Comparison of point defects in crystals that contain aluminium by density of states near the Fermi level and substitution energy

For 12 point defects in crystals that contain aluminium, the density of states near the Fermi level and substitution energy given below were calculated with PBEsol in GPAW.

| crystal | crystal structure | defect | DOS within 0.4 eV of the Fermi level (states/eV per atom) | substitution energy (eV) |
|---|---|---|---|---|
| Ti4AlInC2 | P-6m2 | N-doped, cell of 32 atoms | 0.372 | −2.18 |
| Ta3Al5 | P4/mmm | In-doped, cell of 32 atoms | 0.421 | 0.75 |
| MgAl3 | Cmmm | Pb-doped, cell of 32 atoms | 0.361 | 0.62 |
| Nb3Al5 | Pmmm | Hg-doped, cell of 32 atoms | 0.512 | 0.77 |
| Ti2Al2RhRu3 | P4/mmm | Au-doped, cell of 32 atoms | 0.475 | 1.04 |
| Al2Pt | I4/mmm | Cu-doped, +1% biaxial strain in the (001) plane, cell of 24 atoms | 0.390 | 2.04 |
| AlGaBiAs | R3m | Zn-doped, cell of 28 atoms | 0.114 | 0.14 |
| Al5Cu | Cmmm | Li-doped, cell of 36 atoms | 0.354 | 0.05 |
| Al2CuRu | P4/mmm | Ga-doped, cell of 32 atoms | 0.306 | 0.53 |
| Li9Al4 | C2/m | Ga-doped, cell of 26 atoms | 0.259 | −0.41 |
| TiAl4Cu | Cmmm | Li-doped, cell of 24 atoms | 0.495 | 0.63 |
| Al3Ga | Cmmm | Si-doped, cell of 32 atoms | 0.392 | 0.42 |

No crystal in the table exceeds Hg-doped Nb3Al5 in density of states near the Fermi level, at 0.512 states/eV per atom, and none falls below Zn-doped AlGaBiAs, at 0.114 states/eV per atom. Crystals with a higher substitution energy tend to have a higher density of states near the Fermi level as well. The trend does not hold for Cu-doped Al2Pt relative to Li-doped TiAl4Cu. The substitution energy is higher for Cu-doped Al2Pt (2.04 eV) than for Li-doped TiAl4Cu (0.63 eV), while the density of states near the Fermi level is lower for Cu-doped Al2Pt (0.390 states/eV per atom) than for Li-doped TiAl4Cu (0.495 states/eV per atom). A mean density of states near the Fermi level of 0.447 states/eV per atom is found for the 3 crystals that contain titanium, compared with 0.345 states/eV per atom for all others.

The defects are neutral, and their energies refer to atoms exchanged with the pure elements.